For 16 crystals that contain niobium, the table lists mean nearest-neighbour distance, formation energy and density as calculated at the PET-OMat-S level in UPET. Note on the table: the mean atomic mass is taken from the formula and is not a calculated quantity.

```
crystal              mean nearest-neighbour distance (Å)  mean atomic mass (u)  formation energy (eV/atom)  density (g/cm³)
Ta3Nb3P2C4 (R32)                                  2.2115                 77.63                      -0.223             8.34
Ta3Nb (Fm-3m)                                     2.8740                158.94                       0.006            14.44
Nb2CoNi2Si4 (P3m1)                                2.3737                 52.72                      -0.211             5.95
NbAl5 (P6_322)                                    2.8170                 37.97                      -0.220             3.87
TiTaNbAl9 (Fmm2)                                  2.7054                 47.05                      -0.381             4.90
TaNb5C2N4 (Cm)                                    2.1151                 60.46                      -0.809             8.44
Nb3V (Pmma)                                       2.7281                 82.42                       0.052             7.95
LuHfNbAl (Pmm2)                                   3.0129                118.34                      -0.031             9.33
Nb2W3Mo2 (C2/m)                                   2.7654                132.75                      -0.051            13.30
Na3NbS4 (I-43m)                                   2.5472                 36.26                      -1.082             2.57
Nb3Ni3Si2GeSn (Pm)                                2.4037                 70.23                      -0.344             7.35
Nb3CrN4 (Imm2)                                    2.1650                 48.34                      -0.920             7.68
Hf2Nb2CrN5 (I4/mmm)                               2.1506                 66.48                      -1.171            10.06
TaNb2Si6 (C222)                                   2.5901                 59.47                      -0.517             6.69
Nb2BiAsS4 (P-3m1)                                 2.5486                 74.74                      -0.724             5.94
TiTa8NbMo2 (P-1)                                  2.7693                148.36                      -0.049            13.89
```

LuHfNbAl has the largest mean nearest-neighbour distance in the table, at 3.0129 Å, and TaNb5C2N4 the smallest, at 2.1151 Å. On the whole, the formation energy rises with the mean nearest-neighbour distance, though not for every pair. The tendency does not hold for TiTaNbAl9 and Nb2CoNi2Si4. Although TiTaNbAl9 has the larger mean nearest-neighbour distance, 2.7054 Å compared with 2.3737 Å, its formation energy of -0.381 eV/atom is lower than the -0.211 eV/atom of Nb2CoNi2Si4.